Calculations with PET-OMAD-S in UPET have given us the elastic constant C11 and maximum zone-centre phonon frequency without LO shift of 11 crystals that contain germanium, which are set out in the table below.

| crystal | structure | C11 (GPa) | max. phonon at Γ, no LO shift (cm⁻¹) |
|---|---|---|---|
| SrCuAuGe2 | I-4m2 | 133 | 212 |
| WGeO4 | I-4m2 | 359 | 598 |
| CaGe2Sn | P4/mmm | 76 | 215 |
| GeSn4C5 | R3m | 132 | 1217 |
| Si3Ge3N8 | R-3m | 585 | 899 |
| AlCuGe | half-Heusler | 85 | 268 |
| GeSiC2 | P-4m2 | 432 | 778 |
| PdIrGe | P4/nmm | 235 | 286 |
| GePb2C2 | R3m | 166 | 707 |
| GeBiTe2 | R-3m | 72 | 130 |
| TaGe | zinc blende | 113 | 245 |

On the whole, crystals with a higher elastic constant C11 also tend to have a higher maximum zone-centre phonon frequency without LO shift, although the trend is not without exceptions. Against this trend, WGeO4 combines a higher elastic constant C11 than GeSn4C5 (359 GPa versus 132 GPa) with a maximum zone-centre phonon frequency without LO shift that is lower (598 cm⁻¹ versus 1217 cm⁻¹).

For the rest of the table the mean maximum zone-centre phonon frequency without LO shift is 357 cm⁻¹, whereas for the 3 crystals that contain carbon it is 901 cm⁻¹. The highest maximum zone-centre phonon frequency without LO shift in the table belongs to GeSn4C5 (1217 cm⁻¹), and the lowest to GeBiTe2 (130 cm⁻¹). SrCuAuGe2 and GeSn4C5 have almost the same elastic constant C11 (133 GPa and 132 GPa), yet their maximum zone-centre phonon frequency without LO shift differs clearly, at 212 cm⁻¹ and 1217 cm⁻¹.